Calculated volume per atom and density for 17 crystals with the bcc structure follow. Method: PBE, program: unnamed code.

```
crystal  volume per atom (Å³)  density (g/cm³)
Li                      20.27              0.6
Na                      36.95              1.0
Mg                      22.94              1.8
Be                       7.82              1.9
B                        6.14              2.9
C                        6.68              3.0
S                       15.77              3.4
Y                       33.02              4.5
I                       35.86              5.9
Ga                      19.24              6.0
Zr                      22.99              6.6
Sn                      27.58              7.1
Cr                      11.55              7.5
Yb                      34.67              8.3
Nb                      18.13              8.5
Lu                      29.67              9.8
Rh                      14.49             11.8
```

- In this set, density does not follow volume per atom in any clear way.
- Density is the mean atomic mass divided by the volume per atom. With mass in u and volume in Å³, multiplying by 1.6605 gives g/cm³.
- With volume per atom of 22.94 Å³ and 22.99 Å³, Mg and Zr are near twins in that respect. In density they differ: 1.8 g/cm³ and 6.6 g/cm³.

PBE usually gives volumes slightly larger than measured, and so densities slightly too low.